**Data on point defects in crystals that contain scandium: defect formation energy, maximum shift of a host atom and outward shift of the neighbours**

Calculated with SevenNet-0 in SevenNet 0.13.0, the defect formation energy, maximum shift of a host atom and outward shift of the neighbours of 19 point defects in crystals that contain scandium are set out below.

```
crystal	crystal structure	defect	defect formation energy (eV)	max. shift of a host atom (Å)	mean outward shift of neighbours (Å)
ScAl2InO6	R3	Al-on-Sc antisite, cell of 40 atoms	1.70	0.19	-0.125
ScZnAlO4	R3m	O vacancy (next to 3 Sc and 1 Zn), −3% biaxial strain in the (0001) plane, cell of 27 atoms	5.99	0.48	-0.097
ScAl2GaO6	R3	Al-on-Ga antisite, cell of 40 atoms	-2.78	0.07	-0.060
ScIr2	cubic Laves	Sc vacancy, cell of 23 atoms	1.80	0.26	-0.051
ScIn3	Cu3Au type	Sc vacancy, cell of 31 atoms	0.22	0.04	-0.036
ScAgSn	P-62m	Sc vacancy, cell of 26 atoms	1.98	0.74	-0.035
ScInN2	R-3m	N vacancy, cell of 27 atoms	2.66	0.14	-0.003
Y2ScInN4	R3m	In-on-Y antisite (site 1 of 2), cell of 32 atoms	3.75	0.04	0.015
ScTaN2	P6_3/mmc	N vacancy, cell of 31 atoms	3.65	0.05	0.019
ScGaN2	P-4m2	N vacancy, cell of 31 atoms	3.38	0.11	0.063
ScAl2Ga3N6	Cm	N vacancy (site 1 of 6), cell of 35 atoms	4.47	0.40	0.070
Sc3InN4	R-3m	N vacancy (next to 6 Sc), cell of 31 atoms	3.90	0.09	0.080
ScAl2InN4	P3m1	N vacancy (next to 3 Al and 1 In), cell of 31 atoms	3.62	0.23	0.081
LaScO3	Pnma	Sc vacancy, cell of 39 atoms	12.86	0.27	0.128
LuScB2O6	R-3	Lu vacancy, cell of 39 atoms	13.97	0.17	0.165
Sc4InN5	R-3m	Sc vacancy (site 1 of 2), cell of 29 atoms	7.20	0.17	0.168
ScAl3O6	R3	Al vacancy (site 3 of 3), cell of 39 atoms	11.05	0.37	0.200
Sc2SeO2	I4/mmm	O vacancy, cell of 24 atoms	5.76	0.25	0.223
Y2ScAlN4	P2/m	Al vacancy, cell of 31 atoms	5.91	0.23	0.229
```

On the whole, a larger outward shift of the neighbours goes with a higher defect formation energy. One departure from the tendency involves the N vacancy in ScGaN2 and the O vacancy in ScZnAlO4. Although the N vacancy in ScGaN2 has the larger outward shift of the neighbours of the two, at 0.063 Å against -0.097 Å, its defect formation energy of 3.38 eV is lower than the 5.99 eV of the O vacancy in ScZnAlO4.

The O vacancy in Sc2SeO2 and the Sc vacancy in LaScO3 likewise break the trend. The outward shift of the neighbours of the O vacancy in Sc2SeO2 is larger, at 0.223 Å compared with 0.128 Å, whereas its defect formation energy is lower: 5.76 eV against 12.86 eV for the Sc vacancy in LaScO3. At 13.97 eV, the defect formation energy of the Lu vacancy in LuScB2O6 is the highest in the table. The defect formation energy of the Al-on-Ga antisite in ScAl2GaO6, at -2.78 eV, is the lowest.

Each defect is neutral. Its energy is given for exchange of atoms with the pure elements.